**Calculated lattice parameters a of crystals of space group P-43m that contain phosphorus**

For 8 crystals of space group P-43m that contain phosphorus, the lattice parameters a were calculated with PET-OMAD-S+D3(BJ), using UPET. The table collects the results. The mean atomic mass is not a calculated result. It follows directly from the formula.

| crystal | a (Å) | mean atomic mass (u) |
|---|---|---|
| NaSrIn3P4 | 6.1832 | 64.3 |
| Al4As3P | 5.5733 | 45.5 |
| Al4AsP3 | 5.4733 | 34.5 |
| Al3GaP4 | 5.4167 | 34.3 |
| AlGa3P4 | 5.3975 | 45.0 |
| B4Sb3P | 4.9951 | 54.9 |
| AlB3P4 | 4.7481 | 22.9 |
| B4SbP3 | 4.6552 | 32.2 |

As a rule, though not without exceptions, a higher mean atomic mass goes with a larger lattice parameter a in this table. B4Sb3P and Al4AsP3 go against the tendency. With 54.9 u against 34.5 u, the mean atomic mass of B4Sb3P is higher, while its lattice parameter a, 4.9951 Å, is smaller than that of Al4AsP3, 5.4733 Å. For the lattice parameter a, the mean is 4.7995 Å over the 3 crystals that contain boron and 5.6088 Å over all others. NaSrIn3P4 has the largest lattice parameter a in the table, 6.1832 Å, and B4SbP3 has the smallest, at 4.6552 Å.